The lattice parameter a and density of states near the Fermi level of crystals of space group P2_13 from calculation

This table covers 11 crystals of space group P2_13. For each of them it gives the lattice parameter a and density of states near the Fermi level. The values come from r2SCAN calculations run in the unnamed plane-wave code.

```
crystal   a (Å)  DOS within 0.2 eV of the Fermi level (states/eV per atom)
NbGe     5.1362                                                        0.4
TaGe     5.1088                                                        0.3
AlAg     5.1046                                                        0.2
MoGe     4.9708                                                        0.7
WGe      4.9707                                                        0.6
GaPt     4.9199                                                        0.2
AlPt     4.8803                                                        0.2
AlPd     4.8659                                                        0.2
VGe      4.8422                                                        0.5
CrSi     4.5575                                                        1.0
NiSi     4.4649                                                        0.3
```

The density of states near the Fermi level and the lattice parameter a show no clear relation in this table. The 3 crystals that contain aluminium have a mean density of states near the Fermi level of 0.2 states/eV per atom. The others have a mean of 0.5 states/eV per atom.